The following table gives the calculated mean nearest-neighbour distance, bulk modulus, Poisson's ratio and Young's modulus of 13 crystals that contain nitrogen. The calculations were carried out with PET-MAD-S 1.6 in UPET 0.3.1.

```
crystal,structure,mean nearest-neighbour distance (Å),bulk modulus (GPa),Poisson's ratio,Young's modulus (GPa)
HfWN2,P-6m2,2.1854,285,0.2496,429
VW2N3,R32,2.1360,329,0.3027,390
ZrHf2Ti2N5,I4/mmm,2.1876,228,0.2513,341
Sc3In2N5,I4/mmm,2.2482,191,0.2245,315
LuYN2,P4/mmm,2.4078,155,0.1606,315
Zr3InN4,Pm-3m,2.3103,210,0.2668,293
Zr2HfN4,Imma,2.1180,221,0.3048,259
Y2ScInN4,R3m,2.3516,166,0.2415,258
ZnSiN2,P2_1/c,1.7973,182,0.2836,237
Al5GaIn2As5N3,Pm,2.1304,90,0.2734,122
GaIn3As2N2,Pmm2,2.2634,90,0.3168,99
AlIn5SbAs3N2,P1,2.2906,71,0.3087,81
AlIn2Sb2N,I-4m2,2.4543,65,0.3279,67
```

A tendency is seen for the Poisson's ratio to decrease as the Young's modulus increases: crystals with a higher Young's modulus mostly show a lower Poisson's ratio. An exception is provided by VW2N3 and Y2ScInN4. The Young's modulus is higher for VW2N3, at 390 GPa compared with 258 GPa, yet the Poisson's ratio of VW2N3 is higher, at 0.3027 compared with 0.2415.

The highest Poisson's ratio in the table is found for AlIn2Sb2N (0.3279), and the lowest Poisson's ratio for LuYN2 (0.1606). A mean Poisson's ratio of 0.3033 is obtained for the 3 crystals that contain aluminium, as compared with 0.2602 for the others.